For 10 point defects in crystals that contain molybdenum we calculated the density of states near the Fermi level and change in volume per atom with PBEsol, using the unnamed plane-wave code. The results are collected in the table below.

```
crystal     crystal structure                      defect  DOS within 0.4 eV of the Fermi level (states/eV per atom)  change in volume (%)
MoP                   WC type  Bi-doped, cell of 36 atoms                                                       0.40                 3.429
TaWMo2N4                P-6m2  Sn-doped, cell of 32 atoms                                                       0.33                 2.396
TiMoN                    Imma   C-doped, cell of 30 atoms                                                       0.59                 0.790
WMo                      Pmm2  Zr-doped, cell of 32 atoms                                                       0.52                 0.742
ZrHfWMo3                  R3m  Ta-doped, cell of 24 atoms                                                       0.57                 0.664
Ti3Co7Mo3                 R3m                    14.3% Fe                                                       1.28                 0.182
Ga2Mo2C              P6_3/mmc  Al-doped, cell of 40 atoms                                                       0.41                 0.002
ZrHfMo4                 F-43m                     6.25% W                                                       0.58                -0.020
MoN                    P6_3mc  Al-doped, cell of 32 atoms                                                       0.44                -0.634
Zr2Mo2SiC3             P6_3mc                      25% Sc                                                       0.39                -0.821
```

No clear relationship between the change in volume per atom and the density of states near the Fermi level is apparent in this table. Values of the density of states near the Fermi level range from 0.33 states/eV per atom for Sn-doped TaWMo2N4 to 1.28 states/eV per atom for Ti3Co7Mo3 with 14.3% Fe.